Listed are 8 crystals that contain copper and their elastic constant C33, mean nearest-neighbour distance and bulk modulus. The calculations used PET-OMat-S and were carried out in UPET.

```
crystal            C33 (GPa)  mean nearest-neighbour distance (Å)  bulk modulus (GPa)
NaCuSe (P4/nmm)           61                                 2.70                  41
Li3Cu5 (P3m1)            130                                 2.58                  71
TaGaCu4O8 (I-4m2)         38                                 1.90                  71
Al9CuAg2 (P4/mmm)        104                                 2.81                  78
LiCu2 (CdI2 type)        152                                 2.57                  85
Ti2AlCu (P4mm)           151                                 2.67                 115
CuAgRh (P3m1)            236                                 2.66                 147
NbNiCu2 (F-43m)          173                                 2.58                 170
```

The bulk modulus and the mean nearest-neighbour distance show no clear relation in this table.